## Table of calculated mean nearest-neighbour distance, transverse speed of sound and bulk modulus for crystals that contain aluminium

The table lists the calculated mean nearest-neighbour distance, transverse speed of sound and bulk modulus of 13 crystals that contain aluminium. All values were obtained with MACE-MPA-0 in MACE 0.3.16.

| crystal | structure | mean nearest-neighbour distance (Å) | transverse speed of sound (km/s) | bulk modulus (GPa) |
|---|---|---|---|---|
| AlGaIn6Te7S | Cm | 2.8109 | 1.4 | 18.59 |
| Mn2AlGa2 | Cmmm | 2.5892 | 2.4 | 100.81 |
| Al5CoPt | Cm | 2.5401 | 2.5 | 118.43 |
| AlCo2Ag | P-6m2 | 2.5295 | 2.5 | 138.04 |
| Al3NiCu2 | P-3m1 | 2.5198 | 2.7 | 142.48 |
| AlCuW | Imma | 2.5329 | 2.9 | 216.20 |
| Al3SbAsP | P3m1 | 2.4566 | 3.0 | 72.17 |
| Al5InAg6O12 | P-31m | 2.0076 | 3.2 | 151.62 |
| ScAlBi2O6 | P4/mmm | 2.0856 | 3.3 | 161.32 |
| LaAl2BiO6 | R3 | 2.0210 | 3.5 | 154.33 |
| Sc3Al3Ga2N8 | Pm | 1.9460 | 4.2 | 151.69 |
| Sc2AlN3 | Cm | 2.0240 | 4.2 | 142.44 |
| Al3P2N | Pm | 2.1090 | 4.3 | 105.39 |

Where the transverse speed of sound is higher, the mean nearest-neighbour distance is mostly smaller. Counter to this tendency, the mean nearest-neighbour distance of Al3P2N (2.1090 Å) is larger than that of Al5InAg6O12 (2.0076 Å), even though the transverse speed of sound of Al3P2N is higher (4.3 km/s vs 3.2 km/s).